Results for crystals that contain selenium: bulk modulus, transverse speed of sound and elastic constant C11

For 10 crystals that contain selenium, the bulk modulus, transverse speed of sound and elastic constant C11 were calculated with PBEsol using VASP. The results are tabulated below. Mean atomic mass was not a result of the runs. It was worked out from each formula.

```
crystal,bulk modulus (GPa),transverse speed of sound (km/s),C11 (GPa),mean atomic mass (u)
Na3AsSe4 (I-43m),22.98,1.34,38.5,57
Cd5HgTe4Se2 (P3m1),43.99,1.49,63.0,119
Cd3HgTe2Se2 (P3m1),46.03,1.48,65.5,119
GeSnSeS (R3m),49.14,2.35,104.4,76
Cd3HgSe3S (R3m),54.15,1.58,79.6,101
SnPbSe2 (R-3m),54.71,2.07,94.7,121
WSe3 (P6/mmm),61.57,2.38,127.2,105
NiSe (zinc blende),102.15,1.33,112.2,69
WSeO6 (P4mm),102.75,3.43,320.9,45
Mg3SeO6 (R-3),141.05,4.55,261.9,25
```

A higher transverse speed of sound tended to go with a higher elastic constant C11 in this table. Against this tendency, the elastic constant C11 of Cd5HgTe4Se2 (63.0 GPa) was lower than that of NiSe (112.2 GPa), even though Cd5HgTe4Se2 had the higher transverse speed of sound (1.49 km/s against 1.33 km/s). The 3 crystals that contain cadmium had a mean transverse speed of sound of 1.52 km/s. The others had a mean of 2.49 km/s. The transverse speed of sound ranged from 1.33 km/s for NiSe up to 4.55 km/s for Mg3SeO6.